## Debye temperature, elastic constant C12 and elastic constant C44 for a set of crystals that contain gallium

Calculations with PBEsol in the unnamed code provided the Debye temperature, elastic constant C12 and elastic constant C44 of 20 crystals that contain gallium, which are summarized in the table below.

| crystal | structure | elastic Debye temperature (K) | C12 (GPa) | C44 (GPa) |
|---|---|---|---|---|
| Sc3GaN4 | P4/mmm | 818.09 | 76 | 158.6 |
| Al2GaCo3 | P4/mmm | 568.21 | 151 | 143.6 |
| GaBAs2 | P3m1 | 421.41 | 53 | 49.9 |
| GaCo | CsCl type | 419.91 | 178 | 123.0 |
| Ga2In5N7 | R3m | 407.52 | 100 | 49.8 |
| Al4GaIr5 | P4/mmm | 365.05 | 211 | 117.7 |
| TiGa2Ag | P-6m2 | 359.93 | 72 | 64.4 |
| LaAlGa | P-6m2 | 349.96 | 39 | 57.5 |
| GaFe6Ge2 | P-62m | 321.59 | 149 | 40.4 |
| SrGa2Ir3 | P6/mmm | 320.48 | 94 | 82.6 |
| Ga4SbAs2P | R3m | 315.26 | 43 | 35.3 |
| GaInAsP | P-4m2 | 309.35 | 28 | 46.3 |
| Ga6SbAs5 | P3m1 | 308.99 | 41 | 35.1 |
| Al2GaIn2As5 | R3m | 298.96 | 41 | 29.7 |
| LaGa3 | Cu3Au type | 274.81 | 44 | 35.2 |
| AgGaS2 | P3m1 | 274.69 | 61 | 17.2 |
| CaLiGa | P-6m2 | 255.15 | 27 | 9.9 |
| Ga2In5Sb7 | R3m | 205.48 | 30 | 19.9 |
| Ga2Au | CdI2 type | 203.18 | 59 | 45.3 |
| NaGaSnS4 | I-4 | 200.21 | 12 | 13.7 |

The highest elastic constant C12 in the table belongs to Al4GaIr5, at 211 GPa, and the lowest to NaGaSnS4, at 12 GPa. There is a general tendency for the elastic constant C44 to be higher in crystals whose elastic constant C12 is higher. An exception is found in AgGaS2 and GaInAsP. The elastic constant C12 is 61 GPa for AgGaS2 and 28 GPa for GaInAsP, so AgGaS2 has the higher elastic constant C12, while its elastic constant C44, 17.2 GPa, is lower than that of GaInAsP, 46.3 GPa. A further exception appears for GaFe6Ge2 and LaAlGa. Here GaFe6Ge2 has a higher elastic constant C12, 149 GPa compared with 39 GPa, but an elastic constant C44 that is lower, 40.4 GPa compared with 57.5 GPa. Al2GaCo3 and GaFe6Ge2 have nearly the same elastic constant C12 (151 GPa and 149 GPa), but their elastic constant C44 differs clearly: 143.6 GPa against 40.4 GPa.